### Maximum zone-centre phonon frequency without LO shift and mean nearest-neighbour distance for a set of crystals of four elements

The table below lists the maximum zone-centre phonon frequency without LO shift and mean nearest-neighbour distance of 18 crystals of four elements, all calculated with PBE in Quantum ESPRESSO 7.5.

```json
[
  {"crystal": "TiTl2CdTe4", "structure": "I-42m", "max. phonon at Γ, no LO shift (cm⁻¹)": 265.20, "mean nearest-neighbour distance (Å)": 2.88},
  {"crystal": "CsRbZrCl6", "structure": "F-43m", "max. phonon at Γ, no LO shift (cm⁻¹)": 310.27, "mean nearest-neighbour distance (Å)": 2.77},
  {"crystal": "Li4PbSe2I2", "structure": "P4/mmm", "max. phonon at Γ, no LO shift (cm⁻¹)": 407.86, "mean nearest-neighbour distance (Å)": 2.70},
  {"crystal": "AlGaIn2Se6", "structure": "P-6m2", "max. phonon at Γ, no LO shift (cm⁻¹)": 331.89, "mean nearest-neighbour distance (Å)": 2.60},
  {"crystal": "Cd2HgSeS2", "structure": "P3m1", "max. phonon at Γ, no LO shift (cm⁻¹)": 265.80, "mean nearest-neighbour distance (Å)": 2.60},
  {"crystal": "Mg3Zn2CdSe6", "structure": "P3m1", "max. phonon at Γ, no LO shift (cm⁻¹)": 314.26, "mean nearest-neighbour distance (Å)": 2.55},
  {"crystal": "La2ZrS2N2", "structure": "P-6m2", "max. phonon at Γ, no LO shift (cm⁻¹)": 448.62, "mean nearest-neighbour distance (Å)": 2.52},
  {"crystal": "GaInAsP", "structure": "R3m", "max. phonon at Γ, no LO shift (cm⁻¹)": 325.98, "mean nearest-neighbour distance (Å)": 2.51},
  {"crystal": "Zn4TeSe2S", "structure": "P3m1", "max. phonon at Γ, no LO shift (cm⁻¹)": 300.41, "mean nearest-neighbour distance (Å)": 2.46},
  {"crystal": "AlGa2SbP2", "structure": "P3m1", "max. phonon at Γ, no LO shift (cm⁻¹)": 410.41, "mean nearest-neighbour distance (Å)": 2.43},
  {"crystal": "RbKGeF6", "structure": "P3m1", "max. phonon at Γ, no LO shift (cm⁻¹)": 557.42, "mean nearest-neighbour distance (Å)": 2.08},
  {"crystal": "HgSiPN", "structure": "P3m1", "max. phonon at Γ, no LO shift (cm⁻¹)": 914.56, "mean nearest-neighbour distance (Å)": 2.00},
  {"crystal": "Li2AlGaO4", "structure": "C2/m", "max. phonon at Γ, no LO shift (cm⁻¹)": 621.22, "mean nearest-neighbour distance (Å)": 1.99},
  {"crystal": "LuAl2GaO6", "structure": "R3", "max. phonon at Γ, no LO shift (cm⁻¹)": 670.48, "mean nearest-neighbour distance (Å)": 1.94},
  {"crystal": "Zr2TiSiO8", "structure": "Cmm2", "max. phonon at Γ, no LO shift (cm⁻¹)": 792.97, "mean nearest-neighbour distance (Å)": 1.91},
  {"crystal": "Li2TaNbO6", "structure": "Amm2", "max. phonon at Γ, no LO shift (cm⁻¹)": 863.59, "mean nearest-neighbour distance (Å)": 1.91},
  {"crystal": "SiGe2SnO8", "structure": "Pmmm", "max. phonon at Γ, no LO shift (cm⁻¹)": 844.29, "mean nearest-neighbour distance (Å)": 1.89},
  {"crystal": "LiGeBO4", "structure": "I-4", "max. phonon at Γ, no LO shift (cm⁻¹)": 884.84, "mean nearest-neighbour distance (Å)": 1.60}
]
```

Of the crystals listed, HgSiPN has the highest maximum zone-centre phonon frequency without LO shift (914.56 cm⁻¹) and TiTl2CdTe4 the lowest (265.20 cm⁻¹). As a general trend, a crystal with a higher maximum zone-centre phonon frequency without LO shift tends to have a smaller mean nearest-neighbour distance. The trend does not hold for Li4PbSe2I2 and Zn4TeSe2S. Although the maximum zone-centre phonon frequency without LO shift of Li4PbSe2I2 is higher (407.86 cm⁻¹ against 300.41 cm⁻¹), its mean nearest-neighbour distance of 2.70 Å is larger than the 2.46 Å of Zn4TeSe2S.